Band gaps for a set of crystals that contain phosphorus

The entries in the table are the band gaps of 15 crystals that contain phosphorus, computed with r2SCAN+D3(BJ) in GPAW 26.7.0. The crystal structures used here had been relaxed beforehand with PBE+D3(BJ). The column with the mean atomic mass is taken from the formula of each crystal rather than computed.

| crystal | structure | band gap (eV) | mean atomic mass (u) |
|---|---|---|---|
| GaB5P2N4 | Amm2 | 1.218 | 20 |
| Hg2PCl | P3m1 | 0.000 | 117 |
| BiPF10 | P-1 | 2.550 | 36 |
| B2PN | Pmm2 | 0.661 | 17 |
| SiPCl | Ima2 | 1.671 | 32 |
| AsP | R3m | 0.000 | 53 |
| SbAsP2 | P1 | 0.000 | 65 |
| Zn2PCl | P3m1 | 0.000 | 49 |
| AlAgPCl | R3m | 0.444 | 50 |
| AlAuPCl | R3m | 0.000 | 73 |
| Ge2P2Te | P-3m1 | 0.000 | 67 |
| InBPN | P3m1 | 0.000 | 43 |
| SiPBr | Ima2 | 1.189 | 46 |
| Al2PN | P-6m2 | 0.758 | 25 |
| GeP | C2/m | 0.460 | 52 |

If the crystals are compared in pairs, the one with the higher mean atomic mass mostly has the smaller band gap. The trend does not hold for BiPF10 and B2PN. With 36 u, BiPF10 has the higher mean atomic mass (against 17 u for B2PN), but its band gap is larger: 2.550 eV against 0.661 eV.